### Mean nearest-neighbour distance and formation energy of crystals of three elements

Calculated values only: mean nearest-neighbour distance and formation energy of 9 crystals of three elements, obtained with VASP at the PBEsol level. Unlike the other columns, the mean atomic mass needs no calculation, only the formula.

| crystal | structure | mean atomic mass (u) | mean nearest-neighbour distance (Å) | formation energy (eV/atom) |
|---|---|---|---|---|
| NbBi2Te3 | P-3m1 | 149 | 3.068 | 0.1831 |
| Bi4TeSe | P-3m1 | 174 | 3.049 | −0.1245 |
| AgAuBi8 | C222 | 198 | 2.943 | 0.0367 |
| Pt2SnPb7 | Cm | 196 | 2.861 | −0.1497 |
| GaIn3Sb4 | P-43m | 113 | 2.731 | −0.0744 |
| Ni2AgSn | Pmm2 | 86 | 2.648 | −0.0273 |
| Ti2AlN | R-3m | 34 | 2.257 | −1.2401 |
| GeSnO4 | F-43m | 43 | 1.755 | −1.4123 |
| BPO4 | P1 | 18 | 1.461 | −2.2920 |

Between BPO4 (1.461 Å) and NbBi2Te3 (3.068 Å) lies the whole spread of mean nearest-neighbour distance in this table. Crystals with a larger mean nearest-neighbour distance mostly have a higher mean atomic mass as well, though not in every case. Compare NbBi2Te3 with AgAuBi8. The mean nearest-neighbour distance of NbBi2Te3 is 3.068 Å, that of AgAuBi8 2.943 Å, and yet the mean atomic mass of NbBi2Te3 (149 u) is lower than that of AgAuBi8 (198 u).